This exercise uses 11 crystals that contain oxygen. Their band gap, elastic constant C33 and elastic constant C44 come from calculations with r2SCAN in the unnamed code.

\begin{tabular}{lrrrr}
\hline
crystal & structure & band gap (eV) & C33 (GPa) & C44 (GPa) \\
\hline
SnO2 & I-42d & 3.0 & 13.7 & 4.50 \\
LiAgO & I4/mmm & 1.5 & 100.3 & 14.68 \\
AlCuC2O6 & R-3 & 1.8 & 123.9 & 5.45 \\
SrWO4 & I4\_1/amd & 5.1 & 149.1 & 22.58 \\
CaZnO2 & P-6m2 & 1.3 & 222.9 & 66.89 \\
BiVO4 & P4/nbm & 1.6 & 232.4 & 54.75 \\
LiNbO3 & R3c & 4.0 & 240.8 & 58.78 \\
ScGaO3 & R3c & 4.7 & 267.1 & 79.21 \\
MgZnSi2O6 & R3 & 5.5 & 347.3 & 71.57 \\
Al3GaO6 & R-3 & 5.7 & 351.9 & 92.16 \\
ZrHfSi2O8 & I-4m2 & 5.3 & 490.5 & 113.05 \\
\hline
\end{tabular}

ZrHfSi2O8 has the highest elastic constant C44 in the table, 113.05 GPa. The lowest elastic constant C44 belongs to SnO2, with 4.50 GPa. As a rule, the elastic constant C33 is higher in the crystals whose elastic constant C44 is higher. The rule is not strict. Compare LiAgO and AlCuC2O6. The elastic constant C44 is higher for LiAgO, 14.68 GPa against 5.45 GPa. Still, the elastic constant C33 of LiAgO is lower, 100.3 GPa against 123.9 GPa.